Band gaps of crystals of space group R-3m that contain sulfur from calculation

We calculated the band gaps of 9 crystals of space group R-3m that contain sulfur with r2SCAN, using VASP 6.6.1, and collect the results in the table below. All calculations were performed on structures that had previously been relaxed with PBE. The column for the mean atomic mass contains values derived from the chemical formulae, not from the calculations.

| crystal | band gap (eV) | mean atomic mass (u) |
|---|---|---|
| Cs2Al2SO3 | 4.09 | 50.0 |
| Rb2Al2SO3 | 3.66 | 38.1 |
| K2Al2SO3 | 3.43 | 26.5 |
| CaMgS2 | 3.24 | 32.1 |
| NaYS2 | 2.74 | 44.0 |
| Pb7Se3S4 | 0.72 | 129.7 |
| YZrS2 | 0.00 | 61.1 |
| VSn3S8 | 0.00 | 55.3 |
| AuSbS2 | 0.00 | 95.7 |

The band gap grows steadily along K2Al2SO3 3.43 eV, Rb2Al2SO3 3.66 eV, Cs2Al2SO3 4.09 eV, a series in which one element descends through its group while the rest of the composition is unchanged. For the majority of entries, a crystal whose band gap is larger than that of another has a lower mean atomic mass. For Cs2Al2SO3 and CaMgS2 the trend is reversed: Cs2Al2SO3 has the larger band gap of the two (4.09 eV against 3.24 eV), while its mean atomic mass is higher (50.0 u against 32.1 u). Separating the 3 crystals that contain oxygen from the rest gives mean values of the band gap of 3.73 eV and 1.12 eV, respectively.